# Results for point defects in crystals that contain titanium: maximum gap near the Fermi level and outward shift of the neighbours

Below are 15 point defects in crystals that contain titanium, each with its maximum gap near the Fermi level and outward shift of the neighbours as calculated with r2SCAN in the unnamed code.

```
crystal     crystal structure                                                                  defect  max. gap near the Fermi level (eV)  mean outward shift of neighbours (Å)
TiS3                        –                        S vacancy (4-fold site), sheet, cell of 31 atoms                                0.69                                  0.14
Ti2ZnCdO6                  R3                                            Zn vacancy, cell of 39 atoms                                3.51                                  0.15
TiSn3SeS7                   –                 Se-on-S antisite (site 3 of 5), sheet, cell of 36 atoms                                0.80                                  0.00
Hf3Ti3N4O6               Amm2                              O vacancy (next to 4 Ti), cell of 47 atoms                                1.52                                  0.08
PbTiO3                 P2_1/m                               O vacancy (1-fold site), cell of 29 atoms                                1.88                                  0.04
TiZnO3                    R-3                                             O vacancy, cell of 39 atoms                                1.65                                 -0.12
Ba2TiSnO6                Amm2                                     Sn-on-Ti antisite, cell of 40 atoms                                2.93                                  0.10
TiO2                   C222_1                               O vacancy (site 1 of 3), cell of 35 atoms                                2.77                                 -0.16
ZrTi3O8                  Cmmm                       Zr-on-Ti antisite (site 1 of 2), cell of 48 atoms                                2.48                                  0.10
Zr2HfTiO8                C222                                     Hf-on-Zr antisite, cell of 36 atoms                                3.45                                 -0.01
TiSnS4                   Imma                                     Sn-on-Ti antisite, cell of 36 atoms                                0.56                                  0.11
ZrTi2Pb3O9               Pmm2                               O vacancy (site 2 of 6), cell of 29 atoms                                0.92                                  0.09
Ba2TiPbO6                P4mm                                            Ba vacancy, cell of 29 atoms                                1.06                                  0.11
MgTiO3                   C2/m                               O vacancy (5-fold site), cell of 29 atoms                                2.42                                  0.06
Sr2TiO4                  Immm  Ti vacancy, −0.75% biaxial strain in the (100) plane, cell of 34 atoms                                2.45                                  0.11
```

The largest maximum gap near the Fermi level belongs to the Zn vacancy in Ti2ZnCdO6 (3.51 eV), the smallest to the Sn-on-Ti antisite in TiSnS4 (0.56 eV). Sorting by outward shift of the neighbours leaves the maximum gap near the Fermi level without a recognizable pattern. The 3 crystals that contain sulfur have a mean maximum gap near the Fermi level of 0.68 eV, the others a mean of 2.25 eV.